Computed values of effective hole mass and band gap for crystals of space group Fm-3m

In the following table I have gathered the effective hole mass and band gap of 12 crystals of space group Fm-3m, which were obtained from LAK calculations carried out in VASP 6.6.1. The crystal structures used here had already been relaxed with r2SCAN before these calculations were carried out. Unlike the other columns, the mean atomic mass was not calculated but taken from the formula of each crystal.

| crystal | hole mass (mₑ) | mean atomic mass (u) | band gap (eV) |
|---|---|---|---|
| K3MoBr6 | 2.36 | 69.3 | 2.660 |
| K3MoI6 | 2.21 | 97.5 | 2.265 |
| BaSrHf2O6 | 1.27 | 67.8 | 4.485 |
| Cs2RbAsBr6 | 1.14 | 90.6 | 3.232 |
| K2YAuCl6 | 0.94 | 57.7 | 2.795 |
| K2ScAuCl6 | 0.90 | 53.3 | 2.460 |
| Cs2AgSbBr6 | 0.36 | 97.5 | 1.315 |
| Rb2AgSbBr6 | 0.35 | 88.0 | 1.280 |
| K2AgSbBr6 | 0.34 | 78.7 | 1.262 |
| Na2AgSbBr6 | 0.33 | 75.5 | 1.235 |
| Li2AgSbBr6 | 0.32 | 72.3 | 1.226 |
| K2AuSbCl6 | 0.30 | 61.0 | 0.565 |

At 2.36 mₑ, the effective hole mass of K3MoBr6 is the largest in the table, whereas K2AuSbCl6 has the smallest effective hole mass, with 0.30 mₑ. The effective hole mass and the band gap appear to be linked, since a larger effective hole mass generally comes with a larger band gap in this set. An example that breaks the trend is K3MoI6, whose effective hole mass of 2.21 mₑ is larger than the 0.94 mₑ of K2YAuCl6, but whose band gap of 2.265 eV is smaller than the 2.795 eV of K2YAuCl6. This is not the only exception, as the values for K3MoBr6 and BaSrHf2O6 show too: at 2.36 mₑ, the effective hole mass of K3MoBr6 is larger than the 1.27 mₑ of BaSrHf2O6, but the band gap of K3MoBr6, 2.660 eV, is smaller than the 4.485 eV of BaSrHf2O6. The series Li2AgSbBr6 0.32 mₑ, Na2AgSbBr6 0.33 mₑ, K2AgSbBr6 0.34 mₑ, Rb2AgSbBr6 0.35 mₑ, Cs2AgSbBr6 0.36 mₑ shows a steady rise in effective hole mass as one element is replaced by the next one down its group. The 6 crystals that contain antimony have a mean effective hole mass of 0.33 mₑ, compared with 1.47 mₑ for the rest. These calculations cannot tell whether every one of these crystals can be produced, and some of them are known only as hypothetical structures.